**Crystals that contain phosphorus, calculated formation energy, mean nearest-neighbour distance and density**

For 10 crystals that contain phosphorus, formation energy, mean nearest-neighbour distance and density were calculated with MACE-MPA-0, using MACE 0.3.16.

| crystal | formation energy (eV/atom) | mean nearest-neighbour distance (Å) | density (g/cm³) |
|---|---|---|---|
| PbP (P4/mmm) | 0.64 | 2.931 | 7.603 |
| GaP (rock salt) | -0.08 | 2.562 | 4.969 |
| Al3Sb2P (Imm2) | -0.28 | 2.478 | 3.753 |
| AlGa7P6N2 (R3m) | -0.36 | 2.222 | 4.126 |
| Al5As4P (I-4) | -0.52 | 2.429 | 3.390 |
| TaNbWAsP2 (Cm) | -0.61 | 2.498 | 10.556 |
| ScCo6AsP3 (P-6m2) | -0.68 | 2.284 | 7.210 |
| Nb4P2O (P-6m2) | -0.82 | 2.267 | 6.967 |
| AuBiP2O7 (C2) | -1.80 | 1.669 | 5.897 |
| BPSO3 (P1) | -1.82 | 1.567 | 2.534 |

A higher formation energy is mostly found in crystals whose mean nearest-neighbour distance is larger. Compare TaNbWAsP2 and AlGa7P6N2: the mean nearest-neighbour distance is larger for TaNbWAsP2 (2.498 Å, against 2.222 Å), but the formation energy is lower (-0.61 eV/atom, against -0.36 eV/atom). Mean nearest-neighbour distance ranges from 1.567 Å for BPSO3 to 2.931 Å for PbP.